This table holds effective electron mass, effective hole mass, band gap and formation energy of 17 crystals that contain bismuth. Each value is a PBEsol result from VASP 6.6.1.

```
crystal,electron mass (mₑ),hole mass (mₑ),band gap (eV),formation energy (eV/atom)
LaAl2BiO6 (P4_2/mcm),0.45,1.0,2.8,-2.8197
Sc2AlBiO6 (P-6m2),0.67,0.9,1.8,-2.6251
YBiO3 (P-3m1),0.56,0.9,2.0,-2.4222
CsNb2BiO7 (P4/mmm),0.52,1.1,1.6,-2.3351
LiV4BiO12 (P-1),2.08,1.0,1.5,-2.2504
ScBiSO2 (I4mm),0.51,0.6,1.7,-1.9849
ScBiSeO2 (Cmcm),0.50,0.5,0.9,-1.9755
Na2NbBiO6 (R-3),0.50,3.6,1.1,-1.8799
Ca4BiAsO (Cmcm),0.23,0.2,0.9,-1.6544
Ca12Bi2Sb3PO3 (Fmm2),0.22,0.2,0.8,-1.6499
Ba4BiPS (I4mm),0.26,0.6,0.5,-1.1224
CsKAgBiI6 (F-43m),0.20,0.3,0.6,-0.9877
Zr4Co4BiSb3 (P-43m),1.65,1.3,1.0,-0.7411
RbBiTe2 (R-3m),0.14,0.8,1.0,-0.5966
Li12Bi3Sb (Pm-3m),0.34,0.2,0.4,-0.5898
Li4Mg4Bi3As (P-43m),0.06,0.1,0.5,-0.4931
NbZn2BiN4 (Pm),0.61,0.7,0.8,-0.1287
```

2.08 mₑ for LiV4BiO12 is the largest effective electron mass listed. The smallest is 0.06 mₑ, for Li4Mg4Bi3As. Sorting by effective electron mass brings out a trend. A larger effective electron mass generally means a larger effective hole mass. Sc2AlBiO6 and Na2NbBiO6 go against this. Sc2AlBiO6 has the larger effective electron mass (0.67 mₑ against 0.50 mₑ), yet its effective hole mass is smaller: 0.9 mₑ against 3.6 mₑ.

Calculated with PBEsol, band gaps are mostly smaller than measured.